Table of Young's modulus and maximum zone-centre phonon frequency without LO shift for crystals of space group P2_1/m

Below you'll find 9 crystals of space group P2_1/m with their Young's modulus and maximum zone-centre phonon frequency without LO shift. These are calculated values. The method was PET-MAD-S 1.6, run in UPET.

<table>
<tr><th>crystal</th><th>Young's modulus (GPa)</th><th>max. phonon at Γ, no LO shift (cm⁻¹)</th></tr>
<tr><td>CdSb2</td><td>47.89</td><td>149.28</td></tr>
<tr><td>PtIrSi2</td><td>243.85</td><td>429.71</td></tr>
<tr><td>HfTaSi2</td><td>266.99</td><td>448.33</td></tr>
<tr><td>Ge2SnN4</td><td>157.40</td><td>893.44</td></tr>
<tr><td>NbWSi4</td><td>366.49</td><td>396.23</td></tr>
<tr><td>Cs2HfS3</td><td>29.18</td><td>357.50</td></tr>
<tr><td>TiNbSi4</td><td>229.74</td><td>454.81</td></tr>
<tr><td>Pt2SiGe</td><td>131.79</td><td>359.64</td></tr>
<tr><td>CaPbF4</td><td>58.47</td><td>373.19</td></tr>
</table>

Ge2SnN4 has the highest maximum zone-centre phonon frequency without LO shift in the table, at 893.44 cm⁻¹. CdSb2 has the lowest, at 149.28 cm⁻¹. Crystals with a higher Young's modulus mostly have a higher maximum zone-centre phonon frequency without LO shift as well. It is a tendency, not a strict rule. NbWSi4 is one case that doesn't fit. Its Young's modulus of 366.49 GPa is higher than the 157.40 GPa of Ge2SnN4. Its maximum zone-centre phonon frequency without LO shift of 396.23 cm⁻¹ is lower than the 893.44 cm⁻¹ of Ge2SnN4.